Films that contain tin and their mean nearest-neighbour distance and density of states near the Fermi level

The table below lists the mean nearest-neighbour distance and density of states near the Fermi level of 11 films that contain tin, as calculated with LDA in VASP 6.6.1.

```
crystal          crystal structure                     film  mean nearest-neighbour distance (Å)  DOS within 0.2 eV of the Fermi level (states/eV per atom)
CoNiSiSn(110)                 P4mm                    9.1 Å                                2.302                                                      0.688
LiCu2Sn(10-10)            P6_3/mmc                    3.6 Å                                2.430                                                      0.407
Cu3PtSn2(10-10)                  –  11 Å, Pt at the surface                                2.456                                                      0.357
Ni3Sn4(001)                   C2/m                   14.9 Å                                2.523                                                      0.539
Sc2Ni2Sn(100)               P4/mbm                   10.5 Å                                2.538                                                      0.574
Mn5Ga3Sn2(110)                   –   9 Å, Sn at the surface                                2.542                                                      0.618
PtSn2(111)                fluorite                   15.1 Å                                2.747                                                      0.451
AgAuSnPb(10-10)                  –   7 Å, Pb at the surface                                2.755                                                      0.598
LiMg2Sn(010)                    Cm                    6.5 Å                                2.914                                                      0.524
Mg2Sn(10-10)                 P-62m                   19.4 Å                                3.047                                                      0.439
Mg3Sn(0001)               P6_3/mmc                   12.8 Å                                3.060                                                      0.405
```

No clear connection between the mean nearest-neighbour distance and the density of states near the Fermi level can be seen among these crystals. Of the crystals in the table, 3 contain nickel. Their mean density of states near the Fermi level is 0.600 states/eV per atom, and that of the others 0.475 states/eV per atom. The mean nearest-neighbour distance of PtSn2(111), 2.747 Å, lies close to that of AgAuSnPb(10-10), 2.755 Å. The density of states near the Fermi level, however, is 0.451 states/eV per atom for PtSn2(111) and 0.598 states/eV per atom for AgAuSnPb(10-10).